# Results for films with (110) faces, band gap, electron affinity and surface energy

For 11 films with (110) faces, I calculated band gap, electron affinity and surface energy with PBEsol+D3 in SIESTA, and the table collects them.

<table>
<tr><th>crystal</th><th>crystal structure</th><th>film</th><th>band gap (eV)</th><th>electron affinity (eV)</th><th>surface energy (J/m²)</th></tr>
<tr><td>AlAs(110)</td><td>zinc blende</td><td>22.3 Å</td><td>0.895</td><td>4.37</td><td>1.01</td></tr>
<tr><td>GaCuSe2(110)</td><td>I-42d</td><td>5.9 Å</td><td>0.628</td><td>4.66</td><td>0.67</td></tr>
<tr><td>Zn2CdO3(110)</td><td>Cmc2_1</td><td>10.1 Å</td><td>0.917</td><td>4.87</td><td>1.43</td></tr>
<tr><td>Sn2IF3(110)</td><td>Cmcm</td><td>12.2 Å</td><td>2.684</td><td>2.69</td><td>0.35</td></tr>
<tr><td>CdTe(110)</td><td>zinc blende</td><td>13.8 Å</td><td>1.385</td><td>3.93</td><td>0.42</td></tr>
<tr><td>RbCl(110)</td><td>CsCl type</td><td>8.2 Å</td><td>4.608</td><td>0.47</td><td>0.39</td></tr>
<tr><td>In2Ge2O7(110)</td><td>C2/m</td><td>16.0 Å</td><td>1.401</td><td>5.89</td><td>1.19</td></tr>
<tr><td>ZnF2(110)</td><td>rutile</td><td>10.2 Å</td><td>3.382</td><td>4.57</td><td>0.85</td></tr>
<tr><td>ZnS(110)</td><td>zinc blende</td><td>5.8 Å</td><td>2.512</td><td>3.52</td><td>0.88</td></tr>
<tr><td>RbI(110)</td><td>CsCl type</td><td>18.5 Å</td><td>3.308</td><td>1.45</td><td>0.28</td></tr>
<tr><td>ZnO(110)</td><td>zinc blende</td><td>4.8 Å</td><td>1.754</td><td>3.87</td><td>1.63</td></tr>
</table>

For GaCuSe2(110) the band gap is 0.628 eV, the smallest in the set, whereas RbCl(110) reaches 4.608 eV, the largest. Mostly, the crystals with a larger electron affinity show a smaller band gap. Against the tendency, In2Ge2O7(110) and AlAs(110) stand the other way round in band gap: In2Ge2O7(110) has the larger electron affinity (5.89 eV vs. 4.37 eV), but a band gap of 1.401 eV, which is larger than 0.895 eV. The electron affinity of GaCuSe2(110) (4.66 eV) is close to that of ZnF2(110) (4.57 eV). Their band gap, however, is 0.628 eV and 3.382 eV respectively.